Listed here are 13 crystals of four elements with their volume per atom and formation energy, calculated at the PBEsol level using Quantum ESPRESSO. Unlike the other columns, the mean atomic mass was not calculated but derived from the formula of each crystal.

| crystal | structure | mean atomic mass (u) | volume per atom (Å³) | formation energy (eV/atom) |
|---|---|---|---|---|
| CsSnI2Br | P4/mmm | 117.1 | 43.4 | -1.1896 |
| NiPdPt2Si4 | Pm | 83.5 | 14.1 | -0.6653 |
| Ta2NbCN2 | P-6m2 | 82.5 | 10.8 | -1.0296 |
| CrFeTeSe | P3m1 | 78.6 | 17.1 | -0.0237 |
| HfNbCN | P3m1 | 74.4 | 11.2 | -1.1981 |
| TiCoCu2Se4 | I-42m | 68.7 | 20.7 | -0.3493 |
| RbLiBi2O6 | R3 | 60.6 | 14.2 | -1.0769 |
| ZrHfSn2O6 | R3m | 60.3 | 14.2 | -2.5563 |
| ZrHfTi4N6 | Cm | 45.4 | 10.2 | -1.9333 |
| HfTi2NbO8 | Cm | 41.3 | 13.0 | -3.0760 |
| Zn2GaPN4 | I-4 | 35.9 | 10.6 | -0.5633 |
| MgZnGeO4 | Imma | 32.3 | 10.2 | -1.9718 |
| YScB4N6 | Cm | 21.8 | 8.1 | -1.3143 |

Among these crystals, the volume per atom reaches its maximum of 43.4 Å³ for CsSnI2Br and its minimum of 8.1 Å³ for YScB4N6. As a tendency, the mean atomic mass and the volume per atom rise together: the crystals whose mean atomic mass is higher are mostly those whose volume per atom is larger.

Ta2NbCN2 does not fit this tendency: its mean atomic mass is higher than that of ZrHfSn2O6 (82.5 u against 60.3 u), yet its volume per atom is smaller (10.8 Å³ against 14.2 Å³). NiPdPt2Si4 and TiCoCu2Se4 form another exception. In my results the mean atomic mass of NiPdPt2Si4 is 83.5 u and that of TiCoCu2Se4 is 68.7 u, making it the higher mean atomic mass of the two. The volume per atom of NiPdPt2Si4, however, is 14.1 Å³, which is smaller than the 20.7 Å³ found for TiCoCu2Se4. Taking the 5 crystals that contain nitrogen as a group, I obtain a mean volume per atom of 10.2 Å³, against 18.4 Å³ for all other entries.

Whether each of these crystals can actually be made is not shown by such calculations. Some are known only on paper.